**Crystals that contain iron with their calculated net spin moment per atom and formation energy**

This table gives calculated net spin moment per atom and formation energy for 9 crystals that contain iron. The method is PBE, and the calculations were done in VASP.

\begin{tabular}{lrrr}
\hline
crystal & structure & net moment per atom (μB) & formation energy (eV/atom) \\
\hline
Y11Fe3Os & Fm-3m & 0.2 & 0.045 \\
LaFeB2 & P4\_1 & 0.3 & -0.119 \\
FeCoPt2 & P4/mmm & 1.4 & -0.188 \\
Fe9Rh3B4 & Pm & 1.3 & -0.218 \\
Zr2Fe8Co13B6 & Fm-3m & 1.0 & -0.237 \\
Y3Fe6NiB2 & P6\_3/mmc & 0.8 & -0.251 \\
LuFe10P2 & P4/nmm & 1.5 & -0.294 \\
Y3Fe3Sb4 & Fdd2 & 0.0 & -0.458 \\
Fe2SO & R-3m & 0.0 & -0.467 \\
\hline
\end{tabular}

No clear trend links the formation energies to the net spin moments per atom in these data. Crystals that contain yttrium, 3 in all, average 0.3 μB in net spin moment per atom, against 0.9 μB for the rest.